### Table of surface energy, work function, mean nearest-neighbour distance and band gap for films that contain thallium

This page collects surface energy, work function, mean nearest-neighbour distance and band gap for 10 films that contain thallium. All values come from PBEsol calculations in the unnamed code.

| crystal | crystal structure | film | surface energy (J/m²) | work function (eV) | mean nearest-neighbour distance (Å) | band gap (eV) |
|---|---|---|---|---|---|---|
| InTlBi2(100) | Pmma | 7.2 Å | 0.392 | 4.09 | 3.355 | 0.00 |
| TlNi2S2(101) | I4/mmm | 10.7 Å | 0.503 | 4.87 | 2.318 | 0.00 |
| TlCu2Se2(100) | I4/mmm | 7.6 Å | 0.451 | 5.03 | 2.519 | 0.00 |
| Tl2HgSiTe4(001) | I-42m | 7.0 Å | 0.545 | 5.01 | 2.771 | 0.00 |
| VTl2CS(11-20) | P-6m2 | 5.2 Å | 0.632 | 3.88 | 2.325 | 0.00 |
| TlCu2Te2(100) | I4/mmm | 5.9 Å | 0.381 | 4.83 | 2.669 | 0.00 |
| TlBiTe2(11-20) | R-3m | 6.7 Å | 0.486 | 4.38 | 3.127 | 0.00 |
| Tl2Au(101) | I4/mcm | 6.7 Å | 0.455 | 3.83 | 2.837 | 0.00 |
| ThTl3(111) | Cu3Au type | 11.0 Å | 0.775 | 3.76 | 3.251 | 0.00 |
| YbTlSeS(11-20) | R3m | 4.0 Å | 0.548 | 4.94 | 2.675 | 0.00 |

Across the table, work function and surface energy vary without a clear pattern between them. The work function of VTl2CS(11-20) (3.88 eV) is close to that of Tl2Au(101) (3.83 eV), while their surface energies differ clearly: 0.632 J/m² against 0.455 J/m².